Computed density of states near the Fermi level and defect formation energy for point defects in crystals that contain silicon

Here are the calculated density of states near the Fermi level and defect formation energy of 12 point defects in crystals that contain silicon. Method: PBE, run in Quantum ESPRESSO.

| crystal | crystal structure | defect | DOS within 0.4 eV of the Fermi level (states/eV per atom) | defect formation energy (eV) |
|---|---|---|---|---|
| Si4GeC3 | P-43m | C vacancy, cell of 31 atoms | 0.05 | -0.87 |
| SiC | Imm2 | C-on-Si antisite (site 1 of 3), cell of 30 atoms | 0.05 | -0.25 |
| Si7C | P-43m | Si-on-C antisite, cell of 32 atoms | 0.05 | -0.14 |
| NiSi | P2_13 | Ni vacancy, cell of 31 atoms | 0.40 | 0.25 |
| SiGeSn2 | R3m | Sn vacancy (next to 1 Si and 3 Sn), cell of 27 atoms | 0.27 | 0.39 |
| Si4Ge3C | P-43m | C-on-Ge antisite, cell of 32 atoms | 0.11 | 0.82 |
| NiPtSi | half-Heusler | Ni vacancy, cell of 23 atoms | 0.44 | 1.10 |
| CoNi3Si8 | Pm-3m | Si vacancy, cell of 23 atoms | 0.28 | 1.42 |
| Si3GeSnC3 | Pmm2 | C vacancy (3-fold site), cell of 31 atoms | 0.17 | 1.73 |
| Si3Ge | R-3 | Ge vacancy, cell of 31 atoms | 0.20 | 1.78 |
| WMoSi4 | Cmmm | Si vacancy (next to 3 Mo, 5 Si and 2 W), cell of 35 atoms | 0.31 | 2.72 |
| ZrTiSi2 | Pmn2_1 | Zr vacancy, cell of 31 atoms | 0.47 | 3.86 |

The defect formation energy is highest for the Zr vacancy in ZrTiSi2, with 3.86 eV, and lowest for the C vacancy in Si4GeC3, with -0.87 eV. In most cases, the crystal with the higher defect formation energy also has the higher density of states near the Fermi level.

The trend fails for the C vacancy in Si3GeSnC3 and the Ni vacancy in NiSi. The C vacancy in Si3GeSnC3 has the higher defect formation energy of the two, 1.73 eV against 0.25 eV. Still, its density of states near the Fermi level is lower, at 0.17 states/eV per atom against 0.40 states/eV per atom. A further case is the Ge vacancy in Si3Ge against the Ni vacancy in NiPtSi. With 1.78 eV, the Ge vacancy in Si3Ge's defect formation energy is higher than the 1.10 eV of the Ni vacancy in NiPtSi. Even so, the Ge vacancy in Si3Ge's density of states near the Fermi level of 0.20 states/eV per atom is lower than the 0.44 states/eV per atom of the Ni vacancy in NiPtSi. The 5 crystals that contain carbon have a mean defect formation energy of 0.26 eV. For the others, the mean is 1.65 eV. The defects are neutral. Their energies are for atoms exchanged with the pure elements.